Mean nearest-neighbour distances across crystals of four elements

Using SIESTA and LDA, the mean nearest-neighbour distances were calculated for 14 crystals of four elements, as listed in the table below. The mean atomic mass in the table is not a calculated result. It follows directly from the formula.

\begin{tabular}{lrr}
\hline
crystal & mean nearest-neighbour distance (Å) & mean atomic mass (u) \\
\hline
BaCaZr2O6 (Pmm2) & 2.1432 & 45.6 \\
Zr2Mn3Fe3N2 (P-4m2) & 2.0440 & 54.3 \\
Cr2WMoN4 (P3m1) & 2.0568 & 55.0 \\
VMoSeS3 (P3m1) & 2.3784 & 53.7 \\
GeSnCl2O2 (P4mm) & 2.3808 & 49.0 \\
AlGaIn3As5 (R3m) & 2.5150 & 81.6 \\
Cd4TeSe2S (P3m1) & 2.5929 & 95.9 \\
AlInSbAs (Pmm2) & 2.5691 & 84.6 \\
AlGa2BN4 (Pm) & 1.7367 & 29.2 \\
K2TaNbO6 (R3m) & 2.1253 & 44.8 \\
In6Sb2As3P (Cm) & 2.7290 & 99.0 \\
Zn3Cd2Se2S3 (R3m) & 2.3654 & 67.5 \\
Y2Pt2SiTe (R3m) & 2.6799 & 120.6 \\
NbAlWC (P-3m1) & 2.2848 & 78.9 \\
\hline
\end{tabular}

The mean nearest-neighbour distance mostly rises along with the mean atomic mass. Zr2Mn3Fe3N2 and BaCaZr2O6 go against this: Zr2Mn3Fe3N2 has a mean atomic mass of 54.3 u and BaCaZr2O6 one of 45.6 u, but the mean nearest-neighbour distance is 2.0440 Å for Zr2Mn3Fe3N2 and 2.1432 Å for BaCaZr2O6, so that of Zr2Mn3Fe3N2 is smaller. In6Sb2As3P has the largest mean nearest-neighbour distance in the table, at 2.7290 Å, and AlGa2BN4 the smallest, at 1.7367 Å.